### Computed volume per atom, formation energy and band gap on the k-point mesh of crystals that contain oxygen

Listed below are 7 crystals that contain oxygen together with their volume per atom, formation energy and band gap on the k-point mesh. The values come from PBE+U calculations performed in VASP. A gap below 0.1 eV counts as zero. The mean atomic mass column follows from the formula of each crystal and is included for reference.

| crystal | structure | volume per atom (Å³) | formation energy (eV/atom) | gap on the k-point mesh (eV) | mean atomic mass (u) |
|---|---|---|---|---|---|
| Eu6Ir2N6O | R-3 | 17.75 | -1.001 | 0.00 | 93.08 |
| Ba2Fe2CuO5 | Immm | 14.65 | -1.973 | 0.44 | 52.99 |
| GdGeBO5 | P3_1 | 11.69 | -2.948 | 3.83 | 40.09 |
| Zr3MnO8 | Fmm2 | 11.16 | -3.313 | 1.56 | 38.05 |
| Zn3Cr8FeO16 | Pmm2 | 10.93 | -2.246 | 2.36 | 33.00 |
| KMn11O17 | R3m | 13.47 | -1.945 | 0.00 | 31.57 |
| Cr2BeO4 | Pnma | 9.53 | -2.595 | 2.79 | 25.29 |

There is a general tendency for the formation energy to decrease as the band gap on the k-point mesh increases, with some departures from it. One departure concerns Cr2BeO4 and Zr3MnO8. The band gap on the k-point mesh is 2.79 eV for Cr2BeO4 and 1.56 eV for Zr3MnO8, while the formation energy is -2.595 eV/atom and -3.313 eV/atom respectively, so the formation energy of Cr2BeO4 is higher despite the larger band gap on the k-point mesh.